For 12 crystals of space group P2/m, the table reports formation energy and volume per atom. All entries come from PET-MAD-S 1.6 calculations run in UPET 0.3.1.

| crystal | formation energy (eV/atom) | volume per atom (Å³) |
|---|---|---|
| Ti2SiGe | -0.508 | 15.2 |
| MgInTe2I | -0.611 | 33.2 |
| TaW5 | -0.039 | 16.2 |
| YSc5N6 | -2.152 | 11.8 |
| Li3AgB4C4 | -0.263 | 8.4 |
| BiSb | 0.003 | 34.5 |
| Li3AuB4C4 | -0.222 | 8.7 |
| Ga5InN6 | -0.117 | 9.9 |
| GaIn3N4 | 0.045 | 11.8 |
| AlCdS2Cl | -0.959 | 22.7 |
| Zr2HfN3 | -1.960 | 12.0 |
| CaCuAuSn2 | -0.406 | 22.9 |

At 34.5 Å³, the volume per atom of BiSb is the largest listed. Li3AgB4C4 sits at the other end with 8.4 Å³. Between volume per atom and formation energy, the table shows no evident link. For GaIn3N4 and Zr2HfN3, the volume per atom hardly differs (11.8 Å³ against 12.0 Å³), while the formation energy does (0.045 eV/atom against -1.960 eV/atom).